This table gives the mean nearest-neighbour distance and band gap of 13 crystals that contain scandium. All values were calculated with r2SCAN+rVV10 using the unnamed plane-wave code.

| crystal | mean nearest-neighbour distance (Å) | band gap (eV) |
|---|---|---|
| ScPdSi (P-62m) | 2.600 | 0.00 |
| Sc3GaO (Pm-3m) | 2.341 | 0.00 |
| Sc2Ge2Te5 (P-3m1) | 2.904 | 0.77 |
| ScGeSb3S7 (P3m1) | 2.639 | 0.79 |
| Sc6InN7 (C2/m) | 2.227 | 0.86 |
| ScFe2BiO6 (R3) | 2.002 | 0.93 |
| ScPbAsBr2 (P-6m2) | 2.863 | 1.28 |
| La2ScFeO6 (R-3) | 2.091 | 1.48 |
| ScAlN2 (P-4m2) | 1.966 | 2.51 |
| Sc2TaVO8 (I-4) | 1.866 | 2.80 |
| ScAlN2 (Pna2_1) | 1.930 | 3.39 |
| Sc2O3 (Pna2_1) | 2.008 | 4.73 |
| YSc3O6 (R3) | 2.077 | 4.90 |

ScFe2BiO6 and Sc2O3 have nearly the same mean nearest-neighbour distance (2.002 Å and 2.008 Å), but clearly different band gaps (0.93 eV and 4.73 eV). Crystals with a larger mean nearest-neighbour distance tend to have a smaller band gap, although the trend is not without exceptions. This does not hold for ScPbAsBr2 and Sc3GaO. Although the mean nearest-neighbour distance of ScPbAsBr2 is larger (2.863 Å compared with 2.341 Å), its band gap of 1.28 eV is larger than the 0.00 eV of Sc3GaO.

Whether all of these crystals can be prepared is not something these calculations show. Several exist only as hypothetical structures.